For 14 crystals of space group R-3m that contain oxygen, band gaps were calculated with r2SCAN using GPAW. The results are given below. The mean atomic mass follows from the chemical formula and is therefore not an output of the calculations.

| crystal | band gap (eV) | mean atomic mass (u) |
|---|---|---|
| NaTiO2 | 0.0 | 26 |
| CoPdO2 | 0.0 | 49 |
| InAuO2 | 0.3 | 86 |
| Ca2HgB2O6 | 1.8 | 36 |
| HfTiO4 | 1.9 | 48 |
| Ba2HgB2O6 | 2.3 | 54 |
| Sn2SO3 | 2.4 | 53 |
| BaHgO2 | 2.8 | 92 |
| Tl2CdSe2O6 | 3.4 | 70 |
| BiOF | 3.5 | 81 |
| Ba2ZrHfO6 | 3.9 | 64 |
| Cs2CdSe2O6 | 4.3 | 57 |
| Rb2CdSe2O6 | 4.4 | 49 |
| NaLaO2 | 4.7 | 48 |

In this set of crystals, band gap shows no clear dependence on mean atomic mass. Of the crystals in the table, 3 contain selenium. Their mean band gap is 4.0 eV, compared with 2.1 eV for the others.